**Formation energy and minimum direct gap in crystals of space group P1 that contain selenium**

The following table contains calculated formation energy and minimum direct gap for 14 crystals of space group P1 that contain selenium. The calculations used PBEsol as implemented in the unnamed code.

\begin{tabular}{lrr}
\hline
crystal & formation energy (eV/atom) & minimum direct gap (eV) \\
\hline
Li2H6SeSO10 & -1.2989 & 4.08 \\
Na2H6SeSO10 & -1.2887 & 4.05 \\
ScAlCu2SeS3 & -0.9497 & 1.61 \\
AlGaCu2SeS3 & -0.6769 & 1.03 \\
ScAlGa4In2Se12 & -0.6291 & 0.84 \\
AlInCu2SeS3 & -0.6289 & 0.62 \\
ZnBe2Cd3Se6 & -0.6269 & 1.26 \\
Li2ZnGeTe2Se2 & -0.6097 & 1.49 \\
Ge3Se4O2 & -0.5884 & 1.50 \\
Si3GeP4SeO & -0.4405 & 1.09 \\
Zn2HgSe3 & -0.3880 & 0.55 \\
Si3GeAs4SeO & -0.3135 & 0.67 \\
Ge2PbTe2Se & -0.2064 & 0.58 \\
Ge2SnTe2Se & -0.1903 & 0.33 \\
\hline
\end{tabular}

Of the crystals listed, Ge2SnTe2Se has the highest formation energy (-0.1903 eV/atom) and Li2H6SeSO10 the lowest (-1.2989 eV/atom). Where the minimum direct gap is larger, the formation energy is mostly lower.

Ge3Se4O2 departs from this tendency: its minimum direct gap is larger than that of AlGaCu2SeS3 (1.50 eV against 1.03 eV), yet its formation energy is higher (-0.5884 eV/atom against -0.6769 eV/atom). Another exception concerns Si3GeP4SeO and AlInCu2SeS3. The minimum direct gap of Si3GeP4SeO, 1.09 eV, is larger than that of AlInCu2SeS3, 0.62 eV, yet the formation energy of Si3GeP4SeO, -0.4405 eV/atom, is higher than that of AlInCu2SeS3, -0.6289 eV/atom. The mean formation energy is -0.9686 eV/atom for the 5 crystals that contain sulfur and -0.4436 eV/atom for the rest.